For 11 crystals of two elements, the band gaps were computed with G0W0@PBE in ABINIT, and the results appear in the table. All crystal structures had been relaxed beforehand using PBE. The column of mean atomic masses derived from the formulas, not from the calculations.

```
crystal  structure  mean atomic mass (u)  band gap (eV)
ZnTe        P6_422                 96.49            0.7
WO3      ReO3 type                 57.96            1.0
HgTe        P3_121                164.09            1.1
PbTe     rock salt                167.40            1.1
Li3N        P6/mmm                  8.71            1.7
SnO2      P4_2/mnm                 50.24            1.9
GaP       wurtzite                 50.35            1.9
Ti2O3         R-3m                 28.75            2.4
SrC2          C2/c                 37.21            4.2
SiS2         I-42d                 30.74            4.6
LiH      rock salt                  3.97            4.8
```

Where the band gap was larger, the mean atomic mass was usually lower. The tendency did not hold for SrC2 and Li3N. Although SrC2 had the larger band gap, 4.2 eV against 1.7 eV, its mean atomic mass was higher (37.21 u against 8.71 u). The largest band gap belonged to LiH (4.8 eV), the smallest to ZnTe (0.7 eV). The 3 crystals that contain tellurium had a mean band gap of 1.0 eV, the rest one of 2.8 eV.